Here we look at 7 crystals of space group R3m that contain oxygen. The table shows their band gaps. We calculated these values with SCAN, using VASP 6.6.1. Before these calculations, the structures were relaxed. The method used for that step was PBE. The average atomic mass is given for reference. It follows from the formula of each crystal.

| crystal | band gap (eV) | mean atomic mass (u) |
|---|---|---|
| FeAgTeO | 0.000 | 76.83 |
| MgAlGaO4 | 3.303 | 26.43 |
| KBrO3 | 4.241 | 33.40 |
| AlInO3 | 0.000 | 37.96 |
| FeAgSeO | 0.000 | 64.67 |
| ScZnInO4 | 2.100 | 41.31 |
| BaTiO3 | 2.956 | 46.64 |

There is a tendency in the table. Crystals with a higher mean atomic mass generally show a smaller band gap. It holds for most crystals, but not necessarily for all. Take BaTiO3 and AlInO3 as a counterexample. Their mean atomic mass values are 46.64 u and 37.96 u. Their band gap values are 2.956 eV and 0.000 eV. So BaTiO3 has the higher mean atomic mass, but its band gap is larger.